### Minimum direct gaps of crystals that contain oxygen

The following table gives the minimum direct gaps of 17 crystals that contain oxygen. The values are results of PBE calculations carried out in CP2K 2026.2. Geometries were taken from a prior relaxation with PBE+D3(BJ). The mean atomic mass is not a calculated result. It follows directly from the chemical formula.

```
crystal     structure  mean atomic mass (u)  minimum direct gap (eV)
Bi2TeSeO          R3m                   128                     1.14
Bi2S2O         P4/nmm                   100                     0.87
SrZrI2O2         P4mm                    77                     2.13
WO2               R3m                    72                     1.54
CdSnO2           P4mm                    66                     1.11
Hf3SnO8         P-3m1                    65                     2.36
CeZrS2O2          R3m                    55                     0.95
ZnSnO2           P4mm                    54                     1.84
HfSb2H2O6       P-3m1                    47                     3.04
TaMo2SbO11        R3m                    45                     2.79
Sr2ZrGeO6        Pmm2                    44                     2.22
TaNbMo2O11        R3m                    43                     2.37
ZrO2        CdI2 type                    41                     4.42
HfSiGe2O8        Pmm2                    40                     2.61
Nb2O5            C2/m                    38                     2.93
Nb2O5            C2/c                    38                     2.79
MoO3             Ama2                    36                     3.22
```

Sorting the table by minimum direct gap shows the mean atomic mass decreasing for the most part. An exception is SrZrI2O2: its minimum direct gap is larger than that of CeZrS2O2 (2.13 eV against 0.95 eV), yet its mean atomic mass is higher (77 u against 55 u). Of the crystals in the table, ZrO2 has the largest minimum direct gap, at 4.42 eV, and Bi2S2O the smallest, at 0.87 eV.